We report the density and mean nearest-neighbour distance of 20 crystals of two elements, calculated at the r2SCAN-L level with VASP.

```
crystal             density (g/cm³)  mean nearest-neighbour distance (Å)
TaPt4 (I4/m)                  20.05                                 2.79
AuPd (P-3m1)                  15.01                                 2.74
AuPd (Fd-3m)                  15.01                                 2.79
AuPd (R-3m)                   15.00                                 2.73
Hf2S (P6_3/mmc)               11.15                                 2.63
RuSn2 (I4/mcm)                 9.41                                 2.81
NbAg (CsCl type)               9.24                                 2.86
MoAs (P6_3/mmc)                8.64                                 2.56
Ga2Ru (P4/mmm)                 7.85                                 2.55
NbAs (I4_1md)                  7.85                                 2.63
HgTe (zinc blende)             7.48                                 2.87
SnO2 (rutile)                  6.80                                 2.07
CdSe (zinc blende)             5.43                                 2.67
GaSe (P6_3/mmc)                4.89                                 2.69
AlSb (Cm)                      4.82                                 2.74
Ti2C (CdI2 type)               4.51                                 2.12
GeO2 (P3_121)                  4.30                                 1.75
TiO2 (rutile)                  4.22                                 1.95
GeSe2 (C222_1)                 4.14                                 2.38
Si7C (C2/m)                    2.31                                 2.16
```

On the whole, the data show a positive tendency, with a larger mean nearest-neighbour distance mostly found alongside a higher density. One exception is AuPd (R-3m) relative to HgTe. The density is 15.00 g/cm³ for AuPd (R-3m) and 7.48 g/cm³ for HgTe, but the mean nearest-neighbour distance of AuPd (R-3m), 2.73 Å, is smaller than the 2.87 Å of HgTe. A mean density of 15.01 g/cm³ is obtained for the 3 crystals that contain palladium, as opposed to 7.24 g/cm³ for the rest of the set. Of the crystals considered, TaPt4 has the highest density, at 20.05 g/cm³, whereas Si7C has the lowest, at 2.31 g/cm³.